Calculations with r2SCAN in VASP 6.6.1 supply the electron affinity and minimum direct gap of the 18 films that contain indium shown below.

<table>
<tr><th>crystal</th><th>crystal structure</th><th>film</th><th>electron affinity (eV)</th><th>minimum direct gap (eV)</th></tr>
<tr><td>InN(110)</td><td>zinc blende</td><td>12.5 Å</td><td>4.8</td><td>0.5</td></tr>
<tr><td>GaInAg2Se4(100)</td><td>I-4</td><td>6.0 Å</td><td>4.8</td><td>1.1</td></tr>
<tr><td>GaIn4P5(11-20)</td><td>R3m</td><td>6.1 Å</td><td>4.6</td><td>1.1</td></tr>
<tr><td>In3As2N(100)</td><td>I-4m2</td><td>4.1 Å</td><td>4.3</td><td>0.5</td></tr>
<tr><td>GaInP2(11-20)</td><td>R3m</td><td>10.0 Å</td><td>4.1</td><td>1.6</td></tr>
<tr><td>Ga4InP5(010)</td><td>Cm</td><td>7.8 Å</td><td>4.0</td><td>1.8</td></tr>
<tr><td>In3SbAsP(010)</td><td>Imm2</td><td>8.9 Å</td><td>4.0</td><td>0.9</td></tr>
<tr><td>InB3Sb2P2(11-20)</td><td>R3m</td><td>3.7 Å</td><td>4.0</td><td>1.5</td></tr>
<tr><td>GaInAs2(100)</td><td>Pmn2_1</td><td>12.4 Å</td><td>4.0</td><td>1.2</td></tr>
<tr><td>InSb(10-10)</td><td>wurtzite</td><td>11.9 Å</td><td>3.9</td><td>0.8</td></tr>
<tr><td>InCuTe2(110)</td><td>I-42d</td><td>8.9 Å</td><td>3.8</td><td>1.0</td></tr>
<tr><td>AlGaIn2Sb4(010)</td><td>Cm</td><td>4.5 Å</td><td>3.7</td><td>1.6</td></tr>
<tr><td>AlInSbP(11-20)</td><td>P3m1</td><td>4.2 Å</td><td>3.6</td><td>2.1</td></tr>
<tr><td>LiInO2(110)</td><td>I4_1/amd</td><td>7.7 Å</td><td>3.6</td><td>2.0</td></tr>
<tr><td>MgHfIn2O6(11-20)</td><td>P-3m1</td><td>5.2 Å</td><td>3.5</td><td>2.2</td></tr>
<tr><td>Sc3AlInN5(010)</td><td>Imm2</td><td>6.7 Å</td><td>2.7</td><td>1.3</td></tr>
<tr><td>KInS2(11-20)</td><td>R-3m</td><td>7.8 Å</td><td>2.5</td><td>3.0</td></tr>
<tr><td>ScInO3(11-20)</td><td>P3m1</td><td>10.1 Å</td><td>2.3</td><td>2.2</td></tr>
</table>

The mean minimum direct gap is 0.8 eV for the 3 crystals that contain nitrogen, as against 1.6 eV for the rest of the table. Crystals with a larger electron affinity tend, on the whole, to have a smaller minimum direct gap. An exception is found in GaInP2(11-20) and InCuTe2(110). The electron affinity of GaInP2(11-20) is larger (4.1 eV against 3.8 eV), but its minimum direct gap, at 1.6 eV, is larger than that of InCuTe2(110), at 1.0 eV.